Below are calculated formation energies for 12 crystals that contain lead. Method: PBEsol, program: GPAW. No calculation is behind the mean atomic mass. It is read off the formula.

| crystal | structure | mean atomic mass (u) | formation energy (eV/atom) |
|---|---|---|---|
| HfTi2Pb3O9 | P4mm | 69 | -2.415 |
| SrTiSnPbO6 | P4/mmm | 56 | -2.318 |
| BaIrPbO4 | I4mm | 86 | -1.414 |
| BaPbBr6 | R-3m | 103 | -1.220 |
| SnPb2Se3 | Cmcm | 128 | -0.493 |
| ZnPb2SeS2 | P-3m1 | 104 | -0.471 |
| Pb3Te2Se | C2/c | 159 | -0.407 |
| CdPbTeS | R3m | 120 | -0.392 |
| PbTe | NiAs type | 167 | -0.323 |
| Si4Ge6SnPb | Cm | 73 | 0.095 |
| Fe3Co3Pb2C2 | P-4m2 | 78 | 0.204 |
| Si4Ge3Pb2C3 | Cm | 65 | 0.411 |

I don't see any clear relation between formation energy and mean atomic mass in this table.

One caveat: these calculations say nothing about whether every crystal here can be made, and some are known only on paper.